## Crystals that contain magnesium: band gaps

The table below lists the band gaps of 9 crystals that contain magnesium, as calculated with PBE0 in VASP. The crystal structures had been relaxed beforehand with HSE06. The column of mean atomic mass is obtained from the formula of each crystal rather than from the calculations.

\begin{tabular}{lrr}
\hline
crystal & band gap (eV) & mean atomic mass (u) \\
\hline
MgPb2SeS2 (I4/mmm) & 2.240 & 97.0 \\
CaMgPb2P4 (I-4) & 1.745 & 75.3 \\
MgPbP2 (I-42d) & 1.732 & 73.4 \\
MgSn2SeS2 (I4/mmm) & 1.557 & 67.5 \\
Ba2MgO3 (P-3m1) & 4.217 & 57.8 \\
MgZn2O3 (P-3m1) & 4.383 & 33.8 \\
Mg2GeSnO6 (C2/m) & 4.977 & 33.6 \\
Mg2TiGeO6 (C2/m) & 4.666 & 26.5 \\
Ca2MgO3 (P-3m1) & 6.471 & 25.4 \\
\hline
\end{tabular}

As a rule, though with some exceptions, the crystals with a higher mean atomic mass are those with a smaller band gap. One departure concerns MgPb2SeS2 and MgSn2SeS2. With a mean atomic mass of 97.0 u, MgPb2SeS2 exceeds MgSn2SeS2 (67.5 u), while its band gap, at 2.240 eV, is larger than that of MgSn2SeS2, at 1.557 eV.

These calculations leave open whether each crystal can be prepared. Some of the structures considered are known only on paper.